## Overview of crystals that contain tantalum with calculated volume per atom, minimum optical phonon frequency and maximum zone-centre phonon frequency without LO shift

We calculate the volume per atom, minimum optical phonon frequency and maximum zone-centre phonon frequency without LO shift of 9 crystals that contain tantalum with PET-OMAD-S+D3(BJ), using UPET 0.3.1, and collect the values in the table below.

```
crystal          volume per atom (Å³)  min. optical phonon at Γ (cm⁻¹)  max. phonon at Γ, no LO shift (cm⁻¹)
Ta3VO10 (Pm)                     13.0                             -560                                 946.8
TaNb2VO10 (Cm)                   12.9                             -168                                 955.8
TaSbO5 (I4mm)                    18.3                             -146                                1002.5
LuTaO4 (P-4m2)                   10.8                              -63                                 628.3
TaVO5 (Pmn2_1)                   12.7                               15                                1006.3
Ta3SbO10 (Pm)                    13.7                               38                                 902.1
NaTaSeS (P-6m2)                  17.7                               43                                 377.7
TaAs2 (C2/m)                     17.1                              123                                 285.3
TaNb2VN4 (Pmm2)                   9.9                              177                                 662.7
```

The maximum zone-centre phonon frequency without LO shift does not follow the volume per atom in any clear way here. Among the 4 crystals that contain vanadium, the mean volume per atom is 12.1 Å³, against 15.5 Å³ for all other entries. The volume per atom ranges from 9.9 Å³ for TaNb2VN4 to 18.3 Å³ for TaSbO5.

We report imaginary phonon frequencies as negative numbers in the table. A structure with one or more of them is not stable in this form.